**Calculated density of states near the Fermi level and work function for films with (010) faces**

We consider 16 films with (010) faces. Their density of states near the Fermi level and work function were calculated with VASP at the PBEsol level and are listed below. The crystal structures had been relaxed with PBE before these calculations.

```
crystal        crystal structure    film  DOS within 0.2 eV of the Fermi level (states/eV per atom)  work function (eV)
Ta3CN2(010)                 Amm2  18.5 Å                                                      0.352                 4.5
Ti2CrN3(010)                Immm   6.3 Å                                                      0.374                 3.4
WMo3Si8(010)                Immm  11.8 Å                                                      0.408                 4.5
TiAl2(010)                  Cmmm   6.1 Å                                                      0.445                 4.3
ZrHfH4(010)                 C2/m   3.5 Å                                                      0.462                 2.8
MoGe2(010)                  Pnma   7.0 Å                                                      0.471                 4.6
PdPtSi2(010)              Pmc2_1  12.1 Å                                                      0.482                 4.9
Zr2SiGe(010)              P2_1/m   7.7 Å                                                      0.516                 3.6
YGe(010)                    Cmcm  10.8 Å                                                      0.532                 2.6
NiPtSiGe(010)             P2_1/m   7.2 Å                                                      0.554                 4.8
CuSe2(010)                  Pnnm  15.6 Å                                                      0.556                 5.1
NiPtSi2(010)              Pmc2_1   5.9 Å                                                      0.635                 4.8
ZrTiSi2(010)              Pmc2_1  10.4 Å                                                      0.747                 3.8
HfTiSi2(010)              P2_1/m   3.7 Å                                                      0.756                 4.2
NbW(010)                    Cmme   9.2 Å                                                      0.930                 4.7
Nb2AsP(010)                 Imm2   5.1 Å                                                      0.946                 4.5
```

Sorting the crystals by density of states near the Fermi level gives no recognizable order in the work function. A mean work function of 3.4 eV is found for the 3 crystals that contain zirconium, compared with 4.4 eV for the rest.